We ran PET-OMAD-S calculations in UPET 0.3.1 for 16 point defects in crystals that contain tantalum. The table shows the resulting maximum shift of a host atom and defect formation energy.

| crystal | crystal structure | defect | max. shift of a host atom (Å) | defect formation energy (eV) |
|---|---|---|---|---|
| TaSnS2 | P6_3/mmc | Ta interstitial, cell of 33 atoms | 1.825 | 0.9 |
| TaWSiC | C2/m | W-on-Si antisite, +1.2% biaxial strain in the (001) plane, cell of 24 atoms | 0.796 | 1.8 |
| TaAgO3 | R-3c | Ta-on-Ag antisite, cell of 30 atoms | 0.649 | 0.1 |
| Sr2TaAlO6 | Fm-3m | Li interstitial, cell of 41 atoms | 0.334 | 1.2 |
| ScTaGa2Pt2 | Pmc2_1 | Ga-on-Sc antisite, cell of 24 atoms | 0.316 | 2.4 |
| TaVN | P4/nmm | N interstitial, cell of 25 atoms | 0.289 | -1.1 |
| Ta3V3B4 | P2/m | B vacancy (site 1 of 2), cell of 29 atoms | 0.139 | 2.7 |
| ZrTaC2 | R-3m | Zr vacancy, cell of 27 atoms | 0.074 | 6.7 |
| Ti2TaNbC4 | P2/m | Nb vacancy, cell of 31 atoms | 0.070 | 6.5 |
| Ta7W | Im-3m | W vacancy, cell of 31 atoms | 0.066 | 3.1 |
| TaMoC2 | P-6m2 | H interstitial, cell of 37 atoms | 0.059 | -0.1 |
| TiTaNbC3 | P3m1 | Nb vacancy, cell of 23 atoms | 0.059 | 5.8 |
| TaMoCN | P3m1 | C-on-N antisite (next to 6 Ta), cell of 32 atoms | 0.038 | 1.9 |
| Ta2Nb3N5 | P-6m2 | N vacancy (site 1 of 3), cell of 39 atoms | 0.027 | 4.0 |
| Ta2NbC3 | P-3m1 | Nb-on-Ta antisite, cell of 24 atoms | 0.023 | 0.1 |
| Ta6CN2 | P312 | C-on-N antisite (site 1 of 2), cell of 27 atoms | 0.011 | 1.3 |

The N interstitial in TaVN has the lowest defect formation energy of all entries. The Zr vacancy in ZrTaC2 has the highest defect formation energy. Knowing the maximum shift of a host atom of a crystal in this table does not help you guess its defect formation energy.

We treat neutral defects only. The energies assume exchange of atoms with the pure elements.